### Crystals of two elements, calculated mean nearest-neighbour distance, estimated Vickers hardness and elastic constant C12

Set: 7 crystals of two elements. Quantities: mean nearest-neighbour distance, estimated Vickers hardness and elastic constant C12. Source: vdW-DF-cx calculations in SIESTA.

```
crystal,mean nearest-neighbour distance (Å),estimated Vickers hardness (GPa),C12 (GPa)
InAs (zinc blende),2.66,3.81,43.1
Si3Sn (P-4m2),2.46,6.68,25.1
GaN (wurtzite),1.96,15.94,125.8
SiC (zinc blende),1.90,28.51,132.8
InP (zinc blende),2.57,4.55,51.1
AlN (wurtzite),1.90,18.10,133.1
Si3Ge (P-4m2),2.39,8.58,26.9
```

Top of the range in elastic constant C12: AlN, 133.1 GPa. Bottom: Si3Sn, 25.1 GPa. A larger mean nearest-neighbour distance usually goes with a lower elastic constant C12 in this table. InAs goes against this. Its mean nearest-neighbour distance is larger than that of Si3Sn (2.66 Å against 2.46 Å). Yet its elastic constant C12 is higher (43.1 GPa against 25.1 GPa).